We calculated the mean nearest-neighbour distance, bulk modulus, Debye temperature and Poisson's ratio of 16 crystals of space group P-43m with GFN1-xTB, using tblite 0.8.0. The results are collected in the table.

| crystal | mean nearest-neighbour distance (Å) | bulk modulus (GPa) | elastic Debye temperature (K) | Poisson's ratio |
|---|---|---|---|---|
| CuAg3Br4 | 2.5958 | 40.8 | 125.0 | 0.42 |
| SiGe7 | 2.4875 | 70.4 | 311.3 | 0.29 |
| Si4Ge3Sn | 2.4812 | 76.6 | 341.7 | 0.31 |
| Si3Ge4Sn | 2.4809 | 74.7 | 315.7 | 0.31 |
| Ga4AsP3 | 2.4515 | 66.3 | 348.0 | 0.27 |
| Al4SbP3 | 2.4090 | 72.5 | 380.5 | 0.31 |
| Al4AsP3 | 2.3982 | 69.7 | 437.0 | 0.28 |
| Ga3BAs4 | 2.2884 | 69.2 | 300.8 | 0.30 |
| Ge5C3 | 2.1270 | 120.6 | 467.6 | 0.27 |
| GaB3P4 | 2.0967 | 123.6 | 669.1 | 0.24 |
| B4As3P | 2.0161 | 156.4 | 725.2 | 0.17 |
| B4AsP3 | 1.9919 | 158.9 | 866.7 | 0.17 |
| SiGe3C4 | 1.9568 | 173.2 | 688.6 | 0.23 |
| Si3C5 | 1.7451 | 252.2 | 1152.0 | 0.22 |
| GeC7 | 1.6467 | 383.5 | 1340.4 | 0.21 |
| SiC7 | 1.6363 | 393.3 | 1584.0 | 0.21 |

Replacing one element by heavier members of its group gave the series B4AsP3 0.17, Al4AsP3 0.28, Ga4AsP3 0.27. The Poisson's ratio did not move consistently in either direction. The Poisson's ratio and the Debye temperature mostly moved in opposite directions: where the Poisson's ratio was higher, the Debye temperature was usually lower.

The trend did not hold for Al4SbP3 and SiGe7: Al4SbP3 had the higher Poisson's ratio (0.31, against 0.29 for SiGe7), but its Debye temperature, 380.5 K, was higher than that of SiGe7, 311.3 K. Likewise, Si4Ge3Sn had a higher Poisson's ratio than Ga3BAs4, 0.31 as opposed to 0.30, while the Debye temperature of Si4Ge3Sn was higher than that of Ga3BAs4, 341.7 K as opposed to 300.8 K. The mean Poisson's ratio was 0.22 among the 4 crystals that contain boron and 0.28 among the rest.